Formation energy, bulk modulus and Young's modulus of crystals that contain indium

Below are the formation energy, bulk modulus and Young's modulus of 12 crystals that contain indium. Each value comes from a MACE-MPA-0 calculation carried out in MACE 0.3.16.

| crystal | formation energy (eV/atom) | bulk modulus (GPa) | Young's modulus (GPa) |
|---|---|---|---|
| Sc4AlIn3N8 (Pm) | −0.97 | 185.15 | 276.2 |
| Sc2Al4GaInO12 (P1) | −2.95 | 155.37 | 194.8 |
| Sc2Al3InN6 (P1) | −1.23 | 146.00 | 167.3 |
| ScInO3 (R3) | −2.62 | 129.48 | 166.0 |
| AlInCd2O5 (P6_3/mmc) | −1.81 | 128.19 | 92.8 |
| In2PN (P3m1) | 0.03 | 82.48 | 77.4 |
| AlInAsP (Pmm2) | −0.38 | 73.37 | 82.0 |
| Ga3In5Pd4 (P-43m) | −0.39 | 70.89 | 46.1 |
| Ga4InAs5 (R3m) | −0.31 | 57.57 | 69.9 |
| GaInSbN (P3m1) | 0.07 | 55.36 | 53.5 |
| AlGa2In2Sb2As3 (Cm) | −0.24 | 51.42 | 63.8 |
| GaIn4Sb3As2 (R3m) | −0.16 | 45.48 | 51.1 |

Among these crystals, Sc2Al4GaInO12 has the lowest formation energy, −2.95 eV/atom, and GaInSbN the highest, 0.07 eV/atom. On the whole, the formation energy is lower where the bulk modulus is higher, although the rule is not strict. One exception is Sc4AlIn3N8, which has a higher bulk modulus than ScInO3 (185.15 GPa against 129.48 GPa) but a higher formation energy (−0.97 eV/atom against −2.62 eV/atom).